## Density, mean nearest-neighbour distance and band gap in crystals of space group P1

The following table contains the density, mean nearest-neighbour distance and band gap of 13 crystals of space group P1. None of the values are measured. They were obtained from calculations with r2SCAN in VASP.

| crystal | density (g/cm³) | mean nearest-neighbour distance (Å) | band gap (eV) |
|---|---|---|---|
| HfTiW2O8 | 9.5 | 2.0204 | 0.000 |
| V2WMoO8 | 6.8 | 1.9109 | 0.000 |
| Cu2Au3Sn | 13.9 | 2.6555 | 0.000 |
| La9Pd4Pt2 | 8.1 | 3.0002 | 0.000 |
| SrCa3In2Pd4 | 6.0 | 2.8671 | 0.000 |
| Si3Ge2Sn2PbC4 | 5.9 | 2.0625 | 0.000 |
| Si3Ge5SnPb | 5.3 | 2.4575 | 0.464 |
| Cd2SiGeAs2P2 | 4.8 | 2.3703 | 1.152 |
| W2MoTeO12 | 6.1 | 1.8277 | 1.517 |
| Ta3NbO10 | 7.8 | 1.8873 | 3.398 |
| Zr2HfTiO8 | 6.5 | 1.9869 | 3.602 |
| TiSiSnO6 | 3.7 | 1.7135 | 4.006 |
| Al3InP2O10 | 4.2 | 1.6665 | 4.184 |

Crystals with a larger band gap tend to have a smaller mean nearest-neighbour distance, although the relation is not strict. Not every pair follows this rule. With 1.152 eV against 0.000 eV, Cd2SiGeAs2P2 has a larger band gap than V2WMoO8, but its mean nearest-neighbour distance is larger: 2.3703 Å compared with 1.9109 Å. The mean band gap is 2.387 eV among the 7 crystals that contain oxygen and 0.269 eV among those that do not.